## Table of lattice parameter a and lattice parameter b for crystals of space group Pmmn that contain antimony

We use VASP 6.6.1 to calculate, with PBEsol, the lattice parameter a and lattice parameter b of 9 crystals of space group Pmmn that contain antimony. The table collects the results.

| crystal | a (Å) | b (Å) |
|---|---|---|
| GaSbP2 | 3.758 | 5.3780 |
| CdSnSbBr | 4.085 | 4.2523 |
| Cu3Sb | 4.198 | 5.3833 |
| Ni3Sb | 4.223 | 5.2540 |
| GaInSb2 | 4.306 | 5.8169 |
| InAu2Sb | 4.383 | 5.5174 |
| Ru3Sb | 4.431 | 5.6157 |
| Ag3Sb | 4.813 | 5.9017 |
| InSb | 5.785 | 5.8072 |

The lattice parameter a is largest for InSb and smallest for GaSbP2: 5.785 Å against 3.758 Å. Crystals with a larger lattice parameter a mostly have a larger lattice parameter b as well. The tendency fails for Ru3Sb against GaInSb2: the lattice parameter a of Ru3Sb is larger (4.431 Å versus 4.306 Å), and still its lattice parameter b is smaller (5.6157 Å versus 5.8169 Å).